## Calculated surface energy, work function, band gap and mean nearest-neighbour distance for films with (11-20) faces

Each row is one of 7 films with (11-20) faces, and the columns give the surface energy, work function, band gap and mean nearest-neighbour distance. The numbers are calculated, using LDA as implemented in VASP.

```json
[
  {"crystal": "LaY(11-20)", "crystal structure": "WC type", "film": "5.3 Å", "surface energy (J/m²)": 1.1, "work function (eV)": 3.08, "band gap (eV)": 0.00, "mean nearest-neighbour distance (Å)": 3.3355},
  {"crystal": "Al3NiPd(11-20)", "crystal structure": "P3m1", "film": "4.1 Å", "surface energy (J/m²)": 1.7, "work function (eV)": 4.84, "band gap (eV)": 0.00, "mean nearest-neighbour distance (Å)": 2.4366},
  {"crystal": "MoP(11-20)", "crystal structure": "WC type", "film": "4.8 Å", "surface energy (J/m²)": 2.7, "work function (eV)": 4.95, "band gap (eV)": 0.00, "mean nearest-neighbour distance (Å)": 2.3876},
  {"crystal": "GaAlSb2(11-20)", "crystal structure": "R3m", "film": "6.5 Å", "surface energy (J/m²)": 0.7, "work function (eV)": 5.00, "band gap (eV)": 0.00, "mean nearest-neighbour distance (Å)": 2.6335},
  {"crystal": "SnPbSb2(11-20)", "crystal structure": "R3m", "film": "4.1 Å", "surface energy (J/m²)": 0.4, "work function (eV)": 4.21, "band gap (eV)": 0.00, "mean nearest-neighbour distance (Å)": 2.9864},
  {"crystal": "SnPbTe2(11-20)", "crystal structure": "R-3m", "film": "6.7 Å", "surface energy (J/m²)": 0.6, "work function (eV)": 4.47, "band gap (eV)": 0.00, "mean nearest-neighbour distance (Å)": 3.0654},
  {"crystal": "HfTaC2(11-20)", "crystal structure": "R-3m", "film": "4.8 Å", "surface energy (J/m²)": 4.1, "work function (eV)": 4.15, "band gap (eV)": 0.00, "mean nearest-neighbour distance (Å)": 2.1651}
]
```

- The surface energy spans from 0.4 J/m² for SnPbSb2(11-20) up to 4.1 J/m² for HfTaC2(11-20).
- As a rough pattern, crystals with a higher surface energy tend to have a smaller mean nearest-neighbour distance, though not every pair follows it.
- LaY(11-20) and SnPbSb2(11-20) go against the trend. LaY(11-20) has the higher surface energy of the two (1.1 J/m² versus 0.4 J/m²), but its mean nearest-neighbour distance of 3.3355 Å is larger than the 2.9864 Å we get for SnPbSb2(11-20).